# Reading a table of density of states near the Fermi level, outward shift of the neighbours and maximum shift of a host atom for point defects in crystals that contain hafnium

Each row of the table is one of 7 point defects in crystals that contain hafnium, and the columns give the density of states near the Fermi level, outward shift of the neighbours and maximum shift of a host atom. These values were obtained by calculation with PBEsol in the unnamed code.

| crystal | crystal structure | defect | DOS within 0.4 eV of the Fermi level (states/eV per atom) | mean outward shift of neighbours (Å) | max. shift of a host atom (Å) |
|---|---|---|---|---|---|
| Hf2V2SiGe | P4mm | Si-on-Ge antisite, cell of 24 atoms | 0.467 | -0.019 | 0.0 |
| Hf2Ti2NbN5 | R3m | N vacancy (site 1 of 5), cell of 39 atoms | 0.371 | 0.057 | 0.1 |
| HfPtSi2 | Pmn2_1 | Pt vacancy, cell of 31 atoms | 0.352 | -0.049 | 0.1 |
| HfNbCN | R3m | N vacancy, cell of 27 atoms | 0.344 | 0.061 | 0.1 |
| HfTaNb2C4 | P4mm | Hf-on-Ta antisite, cell of 32 atoms | 0.299 | 0.031 | 0.0 |
| ZrHfTi2Si8 | Amm2 | Si vacancy (site 6 of 6), cell of 35 atoms | 0.286 | -0.027 | 0.1 |
| Hf2Ta3NbC6 | Pm | Hf-on-Ta antisite (site 3 of 3), cell of 24 atoms | 0.269 | 0.031 | 0.0 |

Plotting density of states near the Fermi level against maximum shift of a host atom for these crystals would give no clear trend. The highest density of states near the Fermi level belongs to the Si-on-Ge antisite in Hf2V2SiGe (0.467 states/eV per atom), the lowest to the Hf-on-Ta antisite in Hf2Ta3NbC6 (0.269 states/eV per atom).